This table gathers the change in volume per atom, maximum gap near the Fermi level and distance to the site's neighbours of 16 point defects in crystals that contain selenium, all computed at the r2SCAN level with VASP.

```
crystal     crystal structure                      defect  change in volume (%)  max. gap near the Fermi level (eV)  mean distance to neighbours (Å)
Zn5Se2S3                  R3m                      20% Ga                 4.160                               1.087                             2.56
Zn3HgSe2S2               Pmm2  Te-doped, cell of 32 atoms                 2.455                               1.079                             2.60
ZnCdSeS                  Pmm2  Cl-doped, cell of 32 atoms                 2.301                               1.412                             2.72
MgPbSe2                  R-3m  Sb-doped, cell of 28 atoms                 1.867                               0.787                             2.87
Zn5Te2Se2S               Imm2                      10% Ga                 1.786                               0.971                             2.55
SnSeS                    Imma  Bi-doped, cell of 24 atoms                 1.686                               0.334                             2.78
Zn2SeS                   P3m1                    16.7% Al                 1.587                               1.588                             2.38
Al4SeC2S                  I-4  Sb-doped, cell of 64 atoms                 0.996                               0.927                             2.58
Na3AsSe3                  R3c  Sn-doped, cell of 28 atoms                 0.863                               1.043                             2.58
ScCuSe2                 I-42d                    12.5% Cd                 0.266                               1.310                             2.65
Mg3Se2S                 P-3m1                    8.33% Al                −0.025                               1.281                             2.67
InAgSe2                 I-42d                    12.5% Zn                −0.064                               0.309                             2.51
Tl3AsSe3                  R3m   S-doped, cell of 28 atoms                −0.577                               1.021                             2.24
CuBiSeO                P4/nmm   S-doped, cell of 32 atoms                −0.864                               0.585                             2.36
ZrSe2                  Pca2_1   S-doped, cell of 24 atoms                −1.001                               0.915                             2.72
Mg2TeSe                Pmn2_1  As-doped, cell of 32 atoms                −1.352                               1.879                             2.63
```

Knowing the change in volume per atom of one of these crystals says little about its distance to the site's neighbours.